The formation energy, density, mean nearest-neighbour distance and density of states near the Fermi level shown here for 9 crystals of space group Cm come from r2SCAN calculations run in GPAW.

<table>
<tr><th>crystal</th><th>formation energy (eV/atom)</th><th>density (g/cm³)</th><th>mean nearest-neighbour distance (Å)</th><th>DOS within 0.2 eV of the Fermi level (states/eV per atom)</th></tr>
<tr><td>Si2GePb5</td><td>0.31</td><td>7.3</td><td>2.730</td><td>0.15</td></tr>
<tr><td>Si2GeSn5</td><td>0.10</td><td>5.1</td><td>2.636</td><td>0.01</td></tr>
<tr><td>VMo2Si5Ge</td><td>−0.37</td><td>6.3</td><td>2.570</td><td>0.33</td></tr>
<tr><td>TaNb3As2P2</td><td>−0.92</td><td>8.3</td><td>2.559</td><td>0.15</td></tr>
<tr><td>TaNb2P3</td><td>−1.08</td><td>8.0</td><td>2.540</td><td>0.17</td></tr>
<tr><td>Si3GeSn2</td><td>0.11</td><td>4.4</td><td>2.456</td><td>0.05</td></tr>
<tr><td>Si4GeSn2C</td><td>0.29</td><td>4.3</td><td>2.209</td><td>0.08</td></tr>
<tr><td>Hf2Ti2CN3</td><td>−1.71</td><td>9.7</td><td>2.187</td><td>0.35</td></tr>
<tr><td>Si3GeC4</td><td>0.68</td><td>3.9</td><td>1.765</td><td>0.15</td></tr>
</table>

The highest density in the table belongs to Hf2Ti2CN3, at 9.7 g/cm³, and the lowest density belongs to Si3GeC4, at 3.9 g/cm³. There is a general tendency here: the formation energy is mostly lower where the density is higher. Not every pair fits. The density of Si2GePb5 is higher than that of Si2GeSn5 (7.3 g/cm³ against 5.1 g/cm³), and still the formation energy of Si2GePb5 is higher (0.31 eV/atom against 0.10 eV/atom).

Not all of these crystals are necessarily possible to make. Calculations of this kind can't tell, and some of them exist only on paper.